# Films with (100) faces: surface energy and mean nearest-neighbour distance

The table lists 19 films with (100) faces. For each one it gives the surface energy and mean nearest-neighbour distance. All values were calculated with MACE-MPA-0 in MACE.

| crystal | crystal structure | film | surface energy (J/m²) | mean nearest-neighbour distance (Å) |
|---|---|---|---|---|
| KCdSb(100) | P4/nmm | 19.2 Å | 0.373 | 3.1708 |
| TaNiSi2(100) | Pmn2_1 | 6.1 Å | 1.470 | 2.3863 |
| GdFe2Ge2(100) | I4/mmm | 6.0 Å | 1.504 | 2.4768 |
| MnCoSi(100) | Pnma | 8.4 Å | 2.263 | 2.3116 |
| VRuN(100) | I-4m2 | 6.1 Å | 1.389 | 1.9653 |
| AlGa2Sb3(100) | Imm2 | 4.4 Å | 0.407 | 2.6447 |
| Co3Pd(100) | Imm2 | 6.4 Å | 1.999 | 2.4222 |
| SnPb2Se3(100) | I4/mmm | 4.3 Å | 0.149 | 2.8334 |
| TaMoN(100) | P4/nmm | 6.2 Å | 2.621 | 2.0895 |
| KFeNiAs2(100) | I-4m2 | 5.7 Å | 0.767 | 2.5083 |
| SrCu2Sb2(100) | P4/nmm | 9.2 Å | 0.516 | 2.7392 |
| CuAu5Sn6(100) | C2/m | 19.8 Å | 0.544 | 2.7861 |
| CuAu(100) | Pmmn | 8.4 Å | 1.105 | 2.5769 |
| NbMnGe4(100) | C2/m | 4.2 Å | 0.813 | 2.6375 |
| NiPdSi2(100) | Pmn2_1 | 5.1 Å | 1.489 | 2.3258 |
| Mo2AsP(100) | Pmn2_1 | 6.6 Å | 1.722 | 2.4122 |
| TiSi(100) | Pnma | 12.9 Å | 2.297 | 2.4430 |
| Ni2CuSn(100) | Ama2 | 6.5 Å | 1.176 | 2.5597 |
| MgZnO2(100) | C2/m | 6.4 Å | 0.751 | 2.1240 |

- The surface energy spans from 0.149 J/m² for SnPb2Se3(100) to 2.621 J/m² for TaMoN(100).
- Crystals with a larger mean nearest-neighbour distance tend to have a lower surface energy.
- Compare GdFe2Ge2(100) (mean nearest-neighbour distance 2.4768 Å, surface energy 1.504 J/m²) with MgZnO2(100) (mean nearest-neighbour distance 2.1240 Å, surface energy 0.751 J/m²). GdFe2Ge2(100) has the larger mean nearest-neighbour distance, yet the higher surface energy.
- Of the crystals listed, 3 contain antimony. Their surface energy averages 0.432 J/m², against 1.379 J/m² for the others.